Table of net spin moments per atom for crystals that contain germanium

The table lists the net spin moments per atom of 12 crystals that contain germanium, calculated with PBEsol in VASP. Before these calculations, the structures had been relaxed using PBE. The mean atomic mass is determined by the formula and is independent of the calculations.

| crystal | structure | net moment per atom (μB) | mean atomic mass (u) |
|---|---|---|---|
| GeFe2O4 | I-42m | 1.143 | 35.47 |
| GeFe2O4 | spinel | 1.143 | 35.47 |
| CdNi3Ge4O8 | Pm | 0.375 | 44.19 |
| Co8Si7Ge | Pm | 0.000 | 46.29 |
| Co3RuSi3Ge | R3 | 0.116 | 54.34 |
| TiSi2GeSn2C2 | P3m1 | 0.289 | 54.76 |
| Mn3CrGe4 | R3 | 0.850 | 63.42 |
| FeGe | zinc blende | 0.946 | 64.24 |
| FeGe | NiAs type | 0.816 | 64.24 |
| TiCo6Ge6 | P6/mmm | 0.000 | 64.40 |
| MnCo2RuGe2 | P-3m1 | 0.843 | 69.86 |
| Mn2HgGe | Pmmm | 1.497 | 95.77 |

The mean atomic mass hardly distinguishes Mn3CrGe4 from TiCo6Ge6, at 63.42 u and 64.40 u, whereas the net spin moment per atom differs clearly: 0.850 μB against 0.000 μB. Across the table, the mean atomic mass and the net spin moment per atom vary without a recognizable connection. Averaged over the 3 crystals that contain silicon, the net spin moment per atom is 0.135 μB, compared with 0.846 μB for the remaining entries.